# Crystals of two elements: Debye temperature, mean nearest-neighbour distance and density

SevenNet-0+D3(BJ) calculations in SevenNet gave the Debye temperature, mean nearest-neighbour distance and density listed here for 19 crystals of two elements. No calculation is needed for the mean atomic mass: the formula gives it.

```
crystal             mean atomic mass (u)  elastic Debye temperature (K)  mean nearest-neighbour distance (Å)  density (g/cm³)
HgTe (zinc blende)                   164                          94.51                                2.840             7.73
HgSe (zinc blende)                   140                         107.94                                2.679             7.84
HgS (zinc blende)                    116                         113.24                                2.566             7.42
CdTe (wurtzite)                      120                         123.85                                2.826             5.73
CdSe (wurtzite)                       96                         157.76                                2.654             5.52
KBr (rock salt)                       60                         187.93                                3.275             2.81
CdS (wurtzite)                        72                         191.41                                2.542             4.74
ZnSe (wurtzite)                       72                         243.60                                2.454             5.26
ZnSe (P6_3mc)                         72                         243.75                                2.453             5.27
ZnSe (zinc blende)                    72                         243.79                                2.453             5.27
KCl (rock salt)                       37                         253.33                                3.134             2.01
Sn3N4 (P6_3/m)                        59                         288.49                                2.045             5.74
ZnO (P4_2/mnm)                        41                         333.13                                1.957             5.32
InN (wurtzite)                        64                         350.35                                2.167             6.80
ZnO (wurtzite)                        41                         375.78                                1.989             5.56
ZnO (rock salt)                       41                         416.98                                2.151             6.79
TiO2 (I4_1/amd)                       27                         532.36                                1.941             3.84
GaN (wurtzite)                        42                         559.73                                1.953             6.03
AlN (wurtzite)                        20                         846.13                                1.888             3.27
```

- In most pairs of crystals, the one with the higher Debye temperature has the lower mean atomic mass.
- GaN goes against this: its Debye temperature is higher than that of KCl (559.73 K against 253.33 K), yet its mean atomic mass is higher (42 u against 37 u).
- The same holds for ZnSe (zinc blende) relative to KBr: with 243.79 K against 187.93 K, ZnSe (zinc blende) has the higher Debye temperature, and its mean atomic mass is nevertheless higher, at 72 u against 60 u.
- Of all entries, AlN has the highest Debye temperature, at 846.13 K, while HgTe has the lowest, at 94.51 K.
- For the 4 crystals that contain nitrogen, the Debye temperature averages 511.18 K. For the others it averages 241.29 K.
- Going down the group, the Debye temperature falls throughout: HgS 113.24 K, HgSe 107.94 K, HgTe 94.51 K.